## Calculated effective hole mass, electron affinity and ionisation energy for sheets that contain sulfur

The table below covers 9 sheets that contain sulfur. The effective hole mass, electron affinity and ionisation energy in it were calculated with r2SCAN+rVV10, using VASP 6.6.1. One thing to keep in mind: the structures were relaxed beforehand with a different method, PBE+D3(BJ).

| crystal | form | hole mass (mₑ) | electron affinity (eV) | ionisation energy (eV) |
|---|---|---|---|---|
| Ga2InSe2S | single layer | 2.5 | 3.86 | 6.2 |
| WS2 | 2 layers | 0.8 | 3.98 | 5.5 |
| Al2SeS | 3 layers | 5.1 | 4.12 | 5.9 |
| MoS2 | 3 layers | 0.7 | 4.39 | 5.5 |
| Sb2TeSeS | 2 layers | 0.8 | 4.54 | 5.0 |
| Sn2SeS3 | single layer | 0.5 | 5.27 | 6.8 |
| ZrHfS4 | single layer | 0.3 | 5.27 | 6.7 |
| Zr3Se2S4 | 2 layers | 0.2 | 5.34 | 6.3 |
| Hf2SnS6 | 2 layers | 0.5 | 5.53 | 6.9 |

Now compare electron affinity with effective hole mass: crystals with a larger electron affinity mostly have a smaller effective hole mass. Not every crystal fits, though. Hf2SnS6 has an electron affinity of 5.53 eV against 5.27 eV for ZrHfS4, but its effective hole mass, at 0.5 mₑ, is larger than the 0.3 mₑ of ZrHfS4.